For 17 crystals that contain zirconium, we calculated the band gaps with LDA, using PySCF. The results are collected in the table that follows. The atomic positions and cell shapes come from an earlier relaxation with r2SCAN, a different method from the one used for the values themselves. The mean atomic mass was not computed in the calculations but derived from the formula.

```
crystal,structure,band gap (eV),mean atomic mass (u)
Sr2ZrFeO6,Fm-3m,0.00,41.8
Zr2Si3C5,P3m1,0.83,32.7
ZrSeO,half-Heusler,0.80,62.1
ZrB2,P6/mmm,0.00,37.6
ZrTeO,half-Heusler,0.45,78.3
Zr2SiGeO8,I-4m2,4.44,34.3
ZrGaAu,half-Heusler,0.61,119.3
ZrTiMo2Si4,Pmm2,0.00,55.4
BaZrO3,I4/mcm,2.96,55.3
Zr3Cu,Cu3Au type,0.00,84.3
ZrHf3O8,Amm2,4.25,62.9
Zr4O,Pm-3m,0.00,76.2
ZrSiO4,I4_1/amd,4.43,30.6
Zr3HfO8,Cmmm,3.27,48.3
ZrPdSn,half-Heusler,0.54,105.5
ZrGe5Pb4,I-4,0.22,128.3
Li5ZrAs2N,P4/mmm,0.00,32.2
```

Of the crystals in the table, 9 contain oxygen. Their mean band gap is 2.29 eV, against 0.28 eV for the others. Knowing the band gap of a crystal here tells us little about its mean atomic mass.